### Table of Young's modulus, bulk modulus and formation energy for crystals of space group Pm that contain germanium

Below you'll find 8 crystals of space group Pm that contain germanium with their Young's modulus, bulk modulus and formation energy. These are calculated values. The method was PET-OMat-S, run in UPET.

```
crystal      Young's modulus (GPa)  bulk modulus (GPa)  formation energy (eV/atom)
GeSn2C                          41               38.74                       0.490
Si5Ge4Pb3C4                     76               68.13                       0.470
Ni4PtGe3                        65              139.30                      -0.235
NiPtGe                          66              149.67                      -0.302
Ti2Ta2Si3Ge                    116              149.53                      -0.348
Co4Ni4Si3Ge                    212              199.89                      -0.422
Pd7PtSi4Ge4                    122              134.59                      -0.497
Pt3RuSi3Ge                     188              177.47                      -0.610
```

Crystals with a higher bulk modulus mostly have a lower formation energy. It is a tendency, not a strict rule. NiPtGe and Pd7PtSi4Ge4 go against this. NiPtGe has the higher bulk modulus, 149.67 GPa against 134.59 GPa. Yet its formation energy is higher, -0.302 eV/atom against -0.497 eV/atom.